## Computed density, mean nearest-neighbour distance and formation energy of crystals of space group I4/mcm that contain sulfur

We report the density, mean nearest-neighbour distance and formation energy of 10 crystals of space group I4/mcm that contain sulfur. All values were obtained from PBEsol calculations performed with GPAW 26.7.0.

```
crystal  density (g/cm³)  mean nearest-neighbour distance (Å)  formation energy (eV/atom)
BaHfS3              5.72                                 2.63                     −1.9016
NaGaS2              3.31                                 2.50                     −0.9490
ZnPbS2              6.91                                 2.55                     −0.5392
InTlS2              6.47                                 2.69                     −0.5212
InS                 5.10                                 2.68                     −0.4452
PbS2                6.57                                 2.40                     −0.3465
SnS2                4.68                                 2.39                     −0.2615
CdGeS2              4.14                                 2.43                     −0.0933
GeS2                4.09                                 2.33                     −0.0911
SiS2                3.01                                 2.32                      0.1158
```

Among the crystals considered, InTlS2 has the largest mean nearest-neighbour distance (2.69 Å), while SiS2 has the smallest (2.32 Å). In general, the formation energy is lower where the mean nearest-neighbour distance is larger, although the relation is not strict.

One departure from the trend concerns InS and NaGaS2: the mean nearest-neighbour distance of InS is larger (2.68 Å versus 2.50 Å), yet its formation energy (−0.4452 eV/atom) is higher than that of NaGaS2 (−0.9490 eV/atom). Descending one group of the periodic table, as in SiS2 2.32 Å, GeS2 2.33 Å, SnS2 2.39 Å, PbS2 2.40 Å, the mean nearest-neighbour distance rises monotonically.